## Table of band gap on the k-point mesh, maximum atomic spin moment and formation energy for crystals that contain cobalt

This table gives band gap on the k-point mesh, maximum atomic spin moment and formation energy for 10 crystals that contain cobalt. They were computed in VASP at the PBE+U level. Gaps under 0.1 eV are given as zero.

| crystal | structure | gap on the k-point mesh (eV) | max. spin moment of an atom (μB) | formation energy (eV/atom) |
|---|---|---|---|---|
| Fe2Co3O5 | C2/m | 1.20 | 3.8 | -1.28 |
| K14Co2O9 | P-3 | 0.96 | 2.6 | -1.29 |
| Co5BiO8 | R-3m | 0.00 | 2.7 | -1.33 |
| FeCoTe3O8 | C2 | 2.65 | 3.7 | -1.53 |
| BaInCoO4 | P2_12_12_1 | 1.64 | 3.0 | -2.00 |
| BaCo2B2O7 | C2 | 1.58 | 3.0 | -2.31 |
| Sr2CoSbO6 | C2/m | 1.19 | 3.1 | -2.38 |
| ZrNb2CoO8 | P2 | 2.55 | 2.7 | -2.97 |
| KAlCoF6 | Imma | 3.42 | 2.8 | -3.23 |
| KZrCoF7 | Cmcm | 3.28 | 2.8 | -3.40 |

Across the table, the band gap on the k-point mesh tends to be smaller in crystals whose formation energy is higher. Compare FeCoTe3O8 and Sr2CoSbO6: the formation energy is -1.53 eV/atom for FeCoTe3O8 and -2.38 eV/atom for Sr2CoSbO6, while the band gap on the k-point mesh is 2.65 eV and 1.19 eV. So the crystal with the higher formation energy here has the larger band gap on the k-point mesh. Another case runs against the trend: Fe2Co3O5 has a higher formation energy than Co5BiO8 (-1.28 eV/atom and -1.33 eV/atom), but the band gap on the k-point mesh of Fe2Co3O5 is larger, with 1.20 eV against 0.00 eV. At -1.28 eV/atom, the formation energy of Fe2Co3O5 is the highest in the table. The lowest is that of KZrCoF7, at -3.40 eV/atom.